Mean nearest-neighbour distance and density of crystals that contain titanium

Calculations with PBE in GPAW 26.7.0 give the mean nearest-neighbour distance and density of the 9 crystals that contain titanium shown in the table. The mean atomic mass follows from the formula alone and is not computed.

<table>
<tr><th>crystal</th><th>structure</th><th>mean nearest-neighbour distance (Å)</th><th>density (g/cm³)</th><th>mean atomic mass (u)</th></tr>
<tr><td>Hf3TiN4</td><td>Pm-3m</td><td>2.25</td><td>11.7</td><td>79.92</td></tr>
<tr><td>TiCrAlC</td><td>P-3m1</td><td>2.19</td><td>4.6</td><td>34.71</td></tr>
<tr><td>ZrTiPb2O6</td><td>I4mm</td><td>2.04</td><td>7.6</td><td>64.95</td></tr>
<tr><td>CaZrTiPbO6</td><td>I-4</td><td>2.11</td><td>6.2</td><td>48.24</td></tr>
<tr><td>TiIrO4</td><td>Cmmm</td><td>1.99</td><td>7.8</td><td>50.68</td></tr>
<tr><td>Ti2Ru</td><td>antifluorite</td><td>2.60</td><td>6.0</td><td>65.60</td></tr>
<tr><td>HfTiPb2O6</td><td>R3m</td><td>2.07</td><td>8.9</td><td>73.68</td></tr>
<tr><td>TiNb3SiC3</td><td>P3m1</td><td>2.25</td><td>6.6</td><td>48.84</td></tr>
<tr><td>YTi3O6</td><td>R3</td><td>2.03</td><td>4.7</td><td>32.85</td></tr>
</table>

- The density ranges from 4.6 g/cm³ for TiCrAlC to 11.7 g/cm³ for Hf3TiN4.
- Crystals with a higher mean atomic mass tend to have a higher density as well.
- An exception: Ti2Ru has a higher mean atomic mass than TiIrO4 (65.60 u and 50.68 u), but the density of Ti2Ru, 6.0 g/cm³, is lower than that of TiIrO4, 7.8 g/cm³.
- Density equals the mean atomic mass divided by the volume per atom. For Ti2Ru the volume per atom is 18.11 Å³, for TiIrO4 it is 10.85 Å³. The larger volume of Ti2Ru more than offsets its heavier atoms, which makes Ti2Ru the less dense crystal.